Calculations with TASK in GPAW give the band gap and effective hole mass of the 7 crystals that contain sulfur collected in the table. All structures had first been relaxed with r2SCAN+D3(BJ), and the calculations were then done on them. The mean atomic mass needs no calculation of this kind, since it follows from the formula alone.

```json
[
  {"crystal": "GeSnSe3S", "structure": "P3m1", "mean atomic mass (u)": 76.7, "band gap (eV)": 0.72, "hole mass (mₑ)": 0.5},
  {"crystal": "PtSn3S8", "structure": "P-3m1", "mean atomic mass (u)": 67.3, "band gap (eV)": 1.84, "hole mass (mₑ)": 0.7},
  {"crystal": "Zr3Se2S4", "structure": "P-1", "mean atomic mass (u)": 62.2, "band gap (eV)": 1.38, "hole mass (mₑ)": 0.8},
  {"crystal": "PtSnS4", "structure": "P2/m", "mean atomic mass (u)": 73.7, "band gap (eV)": 1.44, "hole mass (mₑ)": 0.9},
  {"crystal": "Pt3SnS8", "structure": "P-3m1", "mean atomic mass (u)": 80.0, "band gap (eV)": 1.24, "hole mass (mₑ)": 1.0},
  {"crystal": "PtS2", "structure": "CdI2 type", "mean atomic mass (u)": 86.4, "band gap (eV)": 0.93, "hole mass (mₑ)": 1.2},
  {"crystal": "HgS", "structure": "P3_221", "mean atomic mass (u)": 116.3, "band gap (eV)": 2.23, "hole mass (mₑ)": 1.3}
]
```

- No crystal in the table exceeds HgS in effective hole mass, which reaches 1.3 mₑ there, and none falls below GeSnSe3S, at 0.5 mₑ.
- By and large, effective hole mass and mean atomic mass rise together in this table, with a larger effective hole mass usually meaning a higher mean atomic mass.
- An exception is Zr3Se2S4: its effective hole mass is larger than that of GeSnSe3S (0.8 mₑ against 0.5 mₑ), yet its mean atomic mass is lower (62.2 u against 76.7 u).
- Averaged over the 4 crystals that contain tin, the effective hole mass is 0.8 mₑ. Over the remaining crystals it is 1.1 mₑ.